### Calculated maximum gap near the Fermi level, change in volume per atom and distance to the site's neighbours of magnesium-doped crystals

The table below lists the calculated maximum gap near the Fermi level, change in volume per atom and distance to the site's neighbours of 8 magnesium-doped crystals, obtained with PBE in the unnamed code.

\begin{tabular}{lrrrrr}
\hline
crystal & crystal structure & defect & max. gap near the Fermi level (eV) & change in volume (\%) & mean distance to neighbours (Å) \\
\hline
Y3ZnTlP4 & P-43m & Mg-doped, cell of 36 atoms & 1.0 & -2.4 & 2.79 \\
MnZnS2 & Cm & Mg-doped, cell of 32 atoms & 1.3 & 0.9 & 2.45 \\
AlInO3 & P6\_3/mmc & Mg-doped, cell of 30 atoms & 2.1 & 2.1 & 2.06 \\
NaLaO2 & I4\_1/amd & Mg-doped, cell of 32 atoms & 2.3 & 1.0 & 2.08 \\
Al4In4Sb3AsP4 & R3m & Mg-doped, cell of 32 atoms & 0.3 & -0.4 & 2.61 \\
ScB3O6 & C2 & Mg-doped, cell of 40 atoms & 4.5 & 0.4 & 2.23 \\
GaP & wurtzite & Mg-doped, cell of 36 atoms & 1.2 & 0.9 & 2.49 \\
Na2O & antifluorite & Mg-doped, cell of 48 atoms & 1.7 & 0.8 & 2.10 \\
\hline
\end{tabular}

Next, set distance to the site's neighbours against maximum gap near the Fermi level. On the whole, the crystals with a larger distance to the site's neighbours are those with a smaller maximum gap near the Fermi level. Mg-doped ScB3O6 runs against this trend. Its distance to the site's neighbours is larger than that of Mg-doped AlInO3 (2.23 Å against 2.06 Å), yet its maximum gap near the Fermi level is larger (4.5 eV against 2.1 eV). Splitting the table helps. For the 4 crystals that contain oxygen, the mean maximum gap near the Fermi level is 2.6 eV, and for the remaining ones it is 0.9 eV. The maximum gap near the Fermi level ranges from 0.3 eV for Mg-doped Al4In4Sb3AsP4 up to 4.5 eV for Mg-doped ScB3O6.